### Results for films with (001) faces: mean nearest-neighbour distance, surface energy, minimum direct gap and electron affinity

I ran r2SCAN+D3(BJ) calculations in the unnamed plane-wave code for 7 films with (001) faces, and the table gives the resulting mean nearest-neighbour distance, surface energy, minimum direct gap and electron affinity.

```json
[
  {"crystal": "Na2Be2O3(001)", "crystal structure": "P2_1/c", "film": "9.8 Å", "mean nearest-neighbour distance (Å)": 1.771, "surface energy (J/m²)": 1.190, "minimum direct gap (eV)": 3.8, "electron affinity (eV)": 1.19},
  {"crystal": "Ca2PN3(001)", "crystal structure": "Cmce", "film": "16.8 Å", "mean nearest-neighbour distance (Å)": 1.880, "surface energy (J/m²)": 1.532, "minimum direct gap (eV)": 3.0, "electron affinity (eV)": 1.26},
  {"crystal": "Sr5TeSe4(001)", "crystal structure": "I4/m", "film": "6.3 Å", "mean nearest-neighbour distance (Å)": 3.095, "surface energy (J/m²)": 0.476, "minimum direct gap (eV)": 2.8, "electron affinity (eV)": 1.96},
  {"crystal": "ScN(001)", "crystal structure": "rock salt", "film": "4.5 Å", "mean nearest-neighbour distance (Å)": 2.130, "surface energy (J/m²)": 1.638, "minimum direct gap (eV)": 0.9, "electron affinity (eV)": 2.58},
  {"crystal": "BaTiS4(001)", "crystal structure": "C2/c", "film": "5.6 Å", "mean nearest-neighbour distance (Å)": 2.307, "surface energy (J/m²)": 0.332, "minimum direct gap (eV)": 1.8, "electron affinity (eV)": 3.54},
  {"crystal": "LaSbO4(001)", "crystal structure": "Pbcn", "film": "7.7 Å", "mean nearest-neighbour distance (Å)": 2.002, "surface energy (J/m²)": 1.417, "minimum direct gap (eV)": 2.8, "electron affinity (eV)": 3.67},
  {"crystal": "Ag2CO3(001)", "crystal structure": "P2_1/m", "film": "14.8 Å", "mean nearest-neighbour distance (Å)": 1.578, "surface energy (J/m²)": 0.720, "minimum direct gap (eV)": 1.2, "electron affinity (eV)": 5.37}
]
```

ScN(001) shows the smallest minimum direct gap (0.9 eV), and Na2Be2O3(001) the largest (3.8 eV). The minimum direct gap and the electron affinity broadly move in opposite directions. Crystals with a larger minimum direct gap mostly have a smaller electron affinity. One departure from the trend: LaSbO4(001) has a larger minimum direct gap than ScN(001) (2.8 eV versus 0.9 eV), while its electron affinity is larger (3.67 eV versus 2.58 eV).